### Computed elastic constant C13, density and maximum zone-centre phonon frequency without LO shift across crystals of four elements

The table covers 14 crystals of four elements. Each row gives elastic constant C13, density and maximum zone-centre phonon frequency without LO shift as calculated with SevenNet-l3i5, using SevenNet 0.13.0.

```
crystal     structure  C13 (GPa)  density (g/cm³)  max. phonon at Γ, no LO shift (cm⁻¹)
K2Ge2CS          P3m1         13             3.45                                 528.2
Na4SrCS         P-6m2         14             2.28                                 274.8
TiZnSeC           R3m         30             4.44                                 775.4
Li2TaNbS6          R3         33             4.10                                 435.9
La6ZnSiC2      P4/mmm         40             5.71                                 390.6
Y2ScAlO6          R-3         53             4.91                                 687.7
HfZn2SiO6          R3         58             6.83                                 672.2
KNaNb2O6           R3         62             4.27                                 883.0
Mn2Ni4HgGe       R-3m         81             9.90                                 242.0
ScZnInO4          R3m         86             5.24                                 585.7
Li2NbBiO6         R-3         87             5.83                                 723.6
LuYBi2O6         P3m1         89             8.87                                 491.8
La2TiFeO6      P4/mmm         98             6.34                                 694.9
TaNbMo2P4        P3m1        175             7.96                                 390.2
```

The elastic constant C13 is highest for TaNbMo2P4, at 175 GPa, and lowest for K2Ge2CS, at 13 GPa. On the whole, the density rises with the elastic constant C13: where the elastic constant C13 is higher, the density tends to be higher too. La2TiFeO6 and Mn2Ni4HgGe go against this: La2TiFeO6 has the higher elastic constant C13 (98 GPa against 81 GPa), yet its density is lower, 6.34 g/cm³ against 9.90 g/cm³. One more counterexample involves La6ZnSiC2 and KNaNb2O6. For La6ZnSiC2 the elastic constant C13 is 40 GPa, and for KNaNb2O6 it is 62 GPa, so KNaNb2O6 has the higher elastic constant C13, but the density of KNaNb2O6 (4.27 g/cm³) is lower than that of La6ZnSiC2 (5.71 g/cm³). The crystals that contain sulfur (3 of them) have a mean elastic constant C13 of 20 GPa, the others one of 78 GPa.